The following table gives bulk modulus and mean nearest-neighbour distance for 10 crystals that contain nitrogen, as calculated by MACE 0.3.16 at the MACE-MPA-0 level.

```
crystal,structure,bulk modulus (GPa),mean nearest-neighbour distance (Å)
Zr5C2N3,R-3m,258,2.312
Sc3AlN4,Pm-3m,216,2.216
Nb4VC2N3,P-6m2,356,2.202
ZrHfVN3,P-3m1,253,2.193
NbSiCN,P4/mmm,242,2.181
Hf2W3N5,I4/mmm,297,2.169
TiTaWN3,Pm,336,2.152
CrMoN2,P3m1,365,2.096
CrAl2N3,Pmmn,173,2.018
Si2PbN4,Cc,162,1.799
```

Bulk modulus: maximum 365 GPa for CrMoN2, minimum 162 GPa for Si2PbN4. There is no evident relation between mean nearest-neighbour distance and bulk modulus among these crystals. With mean nearest-neighbour distance values of 2.216 Å and 2.202 Å, Sc3AlN4 and Nb4VC2N3 are close in mean nearest-neighbour distance. Their bulk modulus differs clearly: 216 GPa against 356 GPa.

Whether each crystal can be synthesised is not determined by calculations of this kind, and some of them are hypothetical.